Calculated surface energy and mean nearest-neighbour distance of 11 films with (11-20) faces are given below. Method: PET-MAD-S 1.6. Program: UPET.

| crystal | crystal structure | film | surface energy (J/m²) | mean nearest-neighbour distance (Å) |
|---|---|---|---|---|
| GaAlN2(11-20) | P3m1 | 9.4 Å | 2.18 | 1.86 |
| BaSi2(11-20) | CdI2 type | 10.1 Å | 0.47 | 2.73 |
| ZnSiBi2(11-20) | R3m | 4.5 Å | 0.37 | 2.62 |
| In2SbAs(11-20) | R3m | 4.5 Å | 0.42 | 2.65 |
| BaSrI2F2(11-20) | R-3m | 4.3 Å | 0.18 | 2.83 |
| Ag(11-20) | P6_3/mmc | 7.2 Å | 1.10 | 2.82 |
| Sn2PbS3(11-20) | P-3m1 | 4.1 Å | 0.13 | 2.63 |
| Zr2SeC(11-20) | R-3m | 5.2 Å | 2.01 | 2.39 |
| Hg5Te2Se2S(11-20) | R3m | 4.5 Å | 0.15 | 2.61 |
| ThCd2(11-20) | P6/mmm | 15.1 Å | 1.15 | 3.06 |
| Cd2SeS(11-20) | R-3m | 5.9 Å | 0.78 | 2.71 |

- GaAlN2(11-20) has the highest surface energy in the table (2.18 J/m²), Sn2PbS3(11-20) the lowest (0.13 J/m²).
- In this table, surface energy does not follow mean nearest-neighbour distance in any clear way.
- The mean nearest-neighbour distance of BaSrI2F2(11-20) (2.83 Å) is close to that of Ag(11-20) (2.82 Å). Their surface energies differ clearly: 0.18 J/m² against 1.10 J/m².
- Of the crystals listed, 3 contain sulfur. Their mean surface energy is 0.35 J/m², against 0.98 J/m² for the others.